I calculated the volume per atom and elastic constant C44 of 18 crystals of space group P4/mmm with MACE-MPA-0. The program used was MACE. The results are collected in the table.

| crystal | volume per atom (Å³) | C44 (GPa) |
|---|---|---|
| ZnFeCo2 | 11.9 | 119 |
| BaSrGe2O6 | 12.0 | 140 |
| V13Cu3 | 13.0 | 64 |
| MnCo2Ni2Pt2Ru | 13.1 | 123 |
| MnFeNiPt | 13.2 | 124 |
| Ba2TiTaO6 | 13.8 | 89 |
| CsKNb2O6 | 14.0 | 91 |
| Hf2SnPbO6 | 14.3 | 59 |
| FeGe2 | 14.5 | 64 |
| InNi2Ag | 14.8 | 85 |
| HfRu2Ge | 15.3 | 90 |
| ZrVAl6 | 15.9 | 79 |
| Ba2NbPbO6 | 16.2 | 42 |
| Al2Rh | 16.8 | 59 |
| KLaRu2Se6 | 23.7 | 7 |
| Ge3SnTeSe3 | 25.1 | 14 |
| InPbS2 | 25.2 | 13 |
| Sc2PI3 | 30.4 | 16 |

The elastic constant C44 ranges from 7 GPa for KLaRu2Se6 to 140 GPa for BaSrGe2O6. In most cases, a higher elastic constant C44 goes with a smaller volume per atom.

Comparing HfRu2Ge and V13Cu3 shows an exception. The elastic constant C44 is higher for HfRu2Ge (90 GPa) than for V13Cu3 (64 GPa). The volume per atom, however, is larger for HfRu2Ge (15.3 Å³) than for V13Cu3 (13.0 Å³). ZrVAl6 and Hf2SnPbO6 are another exception. ZrVAl6 has the higher elastic constant C44, with 79 GPa against 59 GPa. Still, its volume per atom of 15.9 Å³ is larger than the 14.3 Å³ of Hf2SnPbO6. Of the crystals in the table, 3 contain nickel. Their mean elastic constant C44 is 111 GPa. The mean elastic constant C44 of all others is 63 GPa.